The values below are calculated with r2SCAN in the unnamed plane-wave code and cover the elastic constant C44, transverse speed of sound and density of 15 crystals of four elements.

```
crystal             C44 (GPa)  transverse speed of sound (km/s)  density (g/cm³)
Ti2TaNbC4 (P4/mmm)        203                             5.242             8.10
ScAlGa2N4 (P-42m)         114                             4.163             4.68
Ba2InOsO6 (Fm-3m)          82                             3.283             8.03
Zr2TaC2N (P3m1)           192                             4.418             9.17
CsLiMoO4 (F-43m)           20                             2.028             3.34
TiTaAlW (F-43m)            95                             2.355            11.24
AlGaIn2O6 (P-6m2)         112                             3.798             6.27
CrMoCN (P-6m2)            261                             5.646             7.90
Cd5HgSe3S3 (P3m1)          14                             1.680             5.58
HfTi2TaN4 (I-4m2)         140                             4.194            10.25
Nb4Al2CN (P-3m1)          149                             4.238             6.59
V2WCN2 (P3m1)             259                             5.223             9.76
YAg2B2C (I4/mmm)           34                             2.789             6.82
TiAl2Mo3C2 (P3m1)         148                             4.440             6.46
ZrHfSiGe (P4/mmm)          30                             2.624             7.77
```

The elastic constant C44 mostly increases along with the transverse speed of sound: a higher transverse speed of sound usually comes with a higher elastic constant C44. Compared with TiTaAlW, YAg2B2C has a higher transverse speed of sound (2.789 km/s against 2.355 km/s) but a lower elastic constant C44 (34 GPa against 95 GPa), contrary to the trend. The elastic constant C44 ranges from 14 GPa for Cd5HgSe3S3 to 261 GPa for CrMoCN. For the 6 crystals that contain nitrogen, we find a mean elastic constant C44 of 186 GPa. The remaining crystals average 82 GPa.